**Crystals of space group R3m: band gap and longitudinal speed of sound**

Calculations with PBEsol in CP2K provide the band gap and longitudinal speed of sound of the 9 crystals of space group R3m gathered in the table below.

| crystal | band gap (eV) | longitudinal speed of sound (km/s) |
|---|---|---|
| RbClO3 | 4.8 | 3.14 |
| KPO3 | 3.0 | 3.29 |
| KNbO3 | 2.1 | 6.22 |
| K4CdAsP | 0.7 | 3.32 |
| Ge4Te3Se | 0.2 | 3.70 |
| GaAlSb2 | 0.2 | 4.32 |
| BiSb6As | 0.0 | 3.33 |
| HgZnTe2 | 0.0 | 3.14 |
| GaTlAsP | 0.0 | 4.05 |

As far as this set of crystals is concerned, the band gap gives no clear indication of the longitudinal speed of sound.